### Crystals that contain hafnium compared by shear modulus, volume per atom and Poisson's ratio

Using SevenNet and the SevenNet-0+D3(BJ) method, we computed the shear modulus, volume per atom and Poisson's ratio for 19 crystals that contain hafnium, and the table gathers them in one place.

| crystal | shear modulus (GPa) | volume per atom (Å³) | Poisson's ratio |
|---|---|---|---|
| HfTiBrN2Cl (Pm) | 24.8 | 18.57 | 0.246 |
| HfTiBr2N2 (P2_1/m) | 24.9 | 19.33 | 0.252 |
| ZrHfCl8 (P2) | 6.2 | 26.74 | 0.270 |
| Hf2SnS6 (C2/m) | 22.3 | 21.72 | 0.271 |
| ZrHfSe4 (P2/m) | 19.1 | 24.20 | 0.272 |
| HfSn3SeS7 (Pm) | 17.2 | 22.29 | 0.273 |
| Ba2Hf2S3O3 (Fmmm) | 60.9 | 19.33 | 0.281 |
| HfGeO4 (Cmmm) | 107.6 | 11.04 | 0.285 |
| HfSnSe2S2 (P2/m) | 16.8 | 23.04 | 0.287 |
| Hf2GeSnO8 (Cmm2) | 94.2 | 11.76 | 0.296 |
| BaHfS3 (cubic perovskite) | 34.5 | 24.48 | 0.300 |
| Hf2SiSnO8 (Cmm2) | 103.3 | 11.27 | 0.300 |
| Hf4SiGeSn2O16 (Pmmm) | 95.0 | 11.51 | 0.304 |
| SrHfTaNbO8 (Cm) | 30.9 | 14.12 | 0.311 |
| Hf2SiSnO8 (Imm2) | 91.3 | 11.31 | 0.312 |
| HfGeO4 (Pc) | 82.6 | 10.54 | 0.313 |
| Hf5SiN8 (F-43m) | 93.2 | 12.20 | 0.321 |
| HfTiSe4 (P2_1) | 23.1 | 20.99 | 0.327 |
| HfGeO4 (C2/m) | 34.4 | 12.89 | 0.391 |

The volume per atom and the shear modulus are broadly linked in an inverse way, in that crystals with a larger volume per atom mostly show a lower shear modulus. One exception is BaHfS3. Its volume per atom of 24.48 Å³ is larger than the 20.99 Å³ of HfTiSe4, but its shear modulus, at 34.5 GPa, is higher than that of HfTiSe4, at 23.1 GPa.